## Computed minimum optical phonon frequency and longitudinal speed of sound, crystals of space group I4/mmm

SevenNet 0.13.0 was used with SevenNet-l3i5 to calculate the minimum optical phonon frequency and longitudinal speed of sound of the 10 crystals of space group I4/mmm tabulated below.

| crystal | min. optical phonon at Γ (cm⁻¹) | longitudinal speed of sound (km/s) |
|---|---|---|
| Co4NiGe10 | 39.6 | 4.354 |
| Al2Co2Pt | 82.4 | 5.229 |
| Cd4CF4 | -52.7 | 3.963 |
| Al4Co2RhRu | 132.7 | 6.639 |
| Hf3C2N | 111.6 | 5.992 |
| Ti3C2N | 198.6 | 9.711 |
| Ag3W | 76.6 | 3.884 |
| Zr3C2N | 150.3 | 7.959 |
| Zr2HfN3 | 115.5 | 6.668 |
| BaVBi2 | 19.7 | 2.684 |

There is a broad tendency for a higher minimum optical phonon frequency to go with a higher longitudinal speed of sound. One counter-example is Al4Co2RhRu, whose minimum optical phonon frequency of 132.7 cm⁻¹ is higher than the 115.5 cm⁻¹ of Zr2HfN3. Even so, its longitudinal speed of sound is lower, at 6.639 km/s compared with 6.668 km/s. Please read any negative phonon frequency in the table as an imaginary one. It shows that the structure is not stable in this form.